Calculations with revTPSS in VASP provided the minimum direct gaps of the 8 crystals of space group Cmmm that contain oxygen collected in the following table. The atomic positions and cell shapes were taken from earlier relaxations carried out with PBEsol. The mean atomic mass requires no calculation of the crystal, since it is fixed by the chemical formula.

<table>
<tr><th>crystal</th><th>minimum direct gap (eV)</th><th>mean atomic mass (u)</th></tr>
<tr><td>ZrHfO4</td><td>3.816</td><td>56</td></tr>
<tr><td>W2MoO9</td><td>0.987</td><td>51</td></tr>
<tr><td>SnSiO4</td><td>2.283</td><td>35</td></tr>
<tr><td>SiSn2CO8</td><td>0.447</td><td>34</td></tr>
<tr><td>VGaO4</td><td>0.545</td><td>31</td></tr>
<tr><td>ZrSiO4</td><td>1.525</td><td>31</td></tr>
<tr><td>SiGeO4</td><td>3.278</td><td>27</td></tr>
<tr><td>TiSiO4</td><td>1.212</td><td>23</td></tr>
</table>

Within this table, the minimum direct gap and the mean atomic mass show no clear relation to each other.